## Results for crystals of the CsCl type: lattice parameter a and density

The lattice parameter a and density shown here for 11 crystals of the CsCl type come from MACE-MPA-0 calculations run in MACE.

```
crystal   a (Å)  density (g/cm³)
AlSb     3.5336              5.6
TiGa     3.1858              6.0
ZrV      3.3329              6.4
AlAg     3.2334              6.6
MnZn     3.0170              7.3
MnGa     3.0231              7.5
MnCd     3.2791              7.9
FeNi     2.8641              8.1
GdCd     3.7867              8.2
MnHg     3.3193             11.6
HfPt     3.3338             16.7
```

Knowing the lattice parameter a of a crystal here doesn't tell you much about its density. The series MnZn 7.3 g/cm³, MnCd 7.9 g/cm³, MnHg 11.6 g/cm³ swaps one element for the next one down its group, and each time the density goes up. Although the lattice parameter a of ZrV (3.3329 Å) is close to that of HfPt (3.3338 Å), the density is quite different: 6.4 g/cm³ for ZrV and 16.7 g/cm³ for HfPt.